# The ionisation energy and band gap of sheets that contain zirconium

The following table gathers 8 sheets that contain zirconium. For each of them, the ionisation energy and band gap were obtained by calculation with LDA in Quantum ESPRESSO 7.5. The structures used here are not relaxed with the present method but had been relaxed earlier with r2SCAN+D3(BJ).

```
crystal	form	ionisation energy (eV)	band gap (eV)
ZrMo2O8	2 layers	9.092	3.173
ZrNCl	2 layers	6.821	1.796
ZrBrN	2 layers	6.632	1.755
ZrHfS4	2 layers	6.554	1.012
ZrS2	5 layers	6.506	0.870
Zr2Se3S	2 layers	5.912	0.429
ZrSe3	2 layers	5.493	0.342
ZrSn3Se8	2 layers	6.247	0.198
```

The ionisation energy tends to follow the band gap. Crystals whose band gap is larger mostly show a higher ionisation energy, though not in every case. Compare Zr2Se3S with ZrSn3Se8. The band gap is 0.429 eV for Zr2Se3S and 0.198 eV for ZrSn3Se8, so that of Zr2Se3S is larger. Even so, the ionisation energy of Zr2Se3S, 5.912 eV, is lower than that of ZrSn3Se8, 6.247 eV. The largest band gap in the table belongs to ZrMo2O8 (3.173 eV), the smallest to ZrSn3Se8 (0.198 eV).